Crystals of space group R3: calculated elastic constant C33, shear modulus and elastic constant C13

For this exercise we take 11 crystals of space group R3 and tabulate their elastic constant C33, shear modulus and elastic constant C13, values that were calculated with PET-OMat-S using UPET 0.3.1.

| crystal | C33 (GPa) | shear modulus (GPa) | C13 (GPa) |
|---|---|---|---|
| CoNi2TeO6 | 227.46 | 71 | 95.60 |
| ZrTi2MnO6 | 224.24 | 59 | 124.83 |
| Li2TaSbO6 | 286.11 | 107 | 97.33 |
| Li2TaPO6 | 350.54 | 133 | 118.55 |
| Sc2CrFeO6 | 219.69 | 76 | 119.95 |
| V3NiSi4 | 257.39 | 79 | 115.49 |
| Fe3PdIr3 | 351.42 | 90 | 118.78 |
| TiTaMn2O6 | 190.67 | 49 | 100.23 |
| NiAuSn2 | 157.69 | 24 | 70.89 |
| Li2TaAsO6 | 318.00 | 118 | 102.73 |
| In7As6P | 96.22 | 27 | 25.69 |

The shear modulus is highest for Li2TaPO6, at 133 GPa, and lowest for NiAuSn2, at 24 GPa. The shear modulus and the elastic constant C33 tend to rise together: where the shear modulus is higher, the elastic constant C33 is usually higher too.

One exception is Li2TaAsO6 compared with Fe3PdIr3. Its shear modulus of 118 GPa exceeds the 90 GPa of Fe3PdIr3, while its elastic constant C33 of 318.00 GPa is lower than the 351.42 GPa of Fe3PdIr3. Among the crystals, 3 contain lithium. Their mean shear modulus is 119 GPa, against 59 GPa for the others. The series Li2TaPO6 133 GPa, Li2TaAsO6 118 GPa, Li2TaSbO6 107 GPa replaces a single element by the next one down its group, and each step lowers the shear modulus.